**A table of elastic constant C13, Young's modulus and mean nearest-neighbour distance for crystals of space group P6_3/mmc**

The table below lists the elastic constant C13, Young's modulus and mean nearest-neighbour distance of 16 crystals of space group P6_3/mmc, all calculated with PBEsol in the unnamed plane-wave code.

| crystal | C13 (GPa) | Young's modulus (GPa) | mean nearest-neighbour distance (Å) |
|---|---|---|---|
| MoN | 226 | 585.56 | 2.1456 |
| TiRe2 | 205 | 199.46 | 2.6621 |
| NbPt3 | 187 | 289.00 | 2.7471 |
| PaPt3 | 160 | 181.44 | 2.8238 |
| Nb3AlC2 | 134 | 357.36 | 2.2899 |
| Nb2AlC | 125 | 304.73 | 2.3404 |
| Zn2AlInO5 | 121 | 150.63 | 1.9473 |
| Ti3SiC2 | 109 | 359.98 | 2.1904 |
| Hf3AlC2 | 78 | 302.83 | 2.3663 |
| Zr2TlC | 64 | 204.16 | 2.5048 |
| AlAuS2 | 56 | 84.18 | 2.3119 |
| In3Co | 41 | 15.74 | 2.5659 |
| Sc2Ge | 40 | 103.79 | 2.7994 |
| LiNbF3 | 39 | 19.40 | 1.8709 |
| Ba2Mn2As2O | 30 | 79.90 | 2.4554 |
| RbTlTe2 | 17 | 15.03 | 3.2102 |

As a general pattern, the Young's modulus tends to be higher where the elastic constant C13 is higher. Some crystals may not follow it. Exceptions do occur, such as TiRe2 compared with Ti3SiC2. With 205 GPa against 109 GPa, TiRe2 has the higher elastic constant C13, but its Young's modulus (199.46 GPa) is lower than that of Ti3SiC2 (359.98 GPa).